For 11 point defects in crystals that contain indium, change in volume per atom and distance to the site's neighbours were computed with r2SCAN+rVV10, using the unnamed plane-wave code, and are collected below.

\begin{tabular}{lrrrr}
\hline
crystal & crystal structure & defect & change in volume (\%) & mean distance to neighbours (Å) \\
\hline
ScAlGaInO6 & R3 & Si-doped, cell of 40 atoms & 0.1 & 1.832 \\
InSe & P-6m2 & Cd-doped, cell of 32 atoms & -0.9 & 2.667 \\
Al2Ga3InSb6 & P31m & Si-doped, cell of 36 atoms & 0.3 & 2.636 \\
Ga3InN4 & P6\_3mc & Ge-doped, cell of 32 atoms & 0.8 & 1.907 \\
InCuO2 & R-3m & Pb-doped, cell of 28 atoms & 3.0 & 2.366 \\
In2Ge2O7 & Fd-3m & Ga-doped, cell of 44 atoms & 0.7 & 1.956 \\
Ga3InS4 & P3m1 & Pb-doped, cell of 32 atoms & 1.2 & 2.676 \\
Mg2AlIn & P2/m & Zn-doped, cell of 32 atoms & -0.3 & 3.096 \\
GaInO3 & P6\_3/mmc & Co-doped, cell of 40 atoms & 0.1 & 1.941 \\
In4Te3 & R-3m & Pb-doped, cell of 28 atoms & 1.3 & 3.199 \\
In5As2P2N & R3m & 25\% Se & 2.6 & 2.714 \\
\hline
\end{tabular}

At the top of the range sits Pb-doped InCuO2, with a change in volume per atom of 3.0 %. Cd-doped InSe is at the bottom with -0.9 %. For this set, change in volume per atom shows no obvious dependence on distance to the site's neighbours.

Cd-doped InSe and In5As2P2N with 25% Se have nearly the same distance to the site's neighbours (2.667 Å and 2.714 Å), but their change in volume per atom differs clearly: -0.9 % against 2.6 %. Mean change in volume per atom: 0.0 % for the 3 crystals that contain aluminium, 1.1 % for all others.